### Computed lattice parameter a, formation energy and lattice parameter b for a set of crystals of space group P222

Listed below are 9 crystals of space group P222 with their lattice parameter a, formation energy and lattice parameter b. All values were computed with PBE using VASP 6.6.1.

| crystal | a (Å) | formation energy (eV/atom) | b (Å) |
|---|---|---|---|
| ZrHfNbGeO8 | 4.9774 | -2.758 | 5.09 |
| ZrHfSn2O8 | 5.0795 | -2.482 | 5.16 |
| ScInCdSe4 | 5.8947 | -0.867 | 5.97 |
| LiCuHgI4 | 6.2964 | -0.639 | 6.37 |
| Mg2Cd3Hg3S8 | 5.8736 | -0.633 | 5.91 |
| Mg2Cd3Hg3Se8 | 6.1559 | -0.613 | 6.19 |
| Mg2Cd3Hg3Te8 | 6.5918 | -0.444 | 6.62 |
| CdHgSeS | 6.0919 | -0.388 | 6.12 |
| CuAgHgI4 | 6.2755 | -0.371 | 6.42 |

Crystals with a higher formation energy tend to have a larger lattice parameter b. Counter to this, CdHgSeS combines a higher formation energy than LiCuHgI4 (-0.388 eV/atom against -0.639 eV/atom) with a smaller lattice parameter b (6.12 Å against 6.37 Å). In the series Mg2Cd3Hg3S8 -0.633 eV/atom, Mg2Cd3Hg3Se8 -0.613 eV/atom, Mg2Cd3Hg3Te8 -0.444 eV/atom, only one element changes, descending its group, and the formation energy rises at every step. Calculations of this kind do not show whether all of these crystals can be made. Some of them exist only on paper.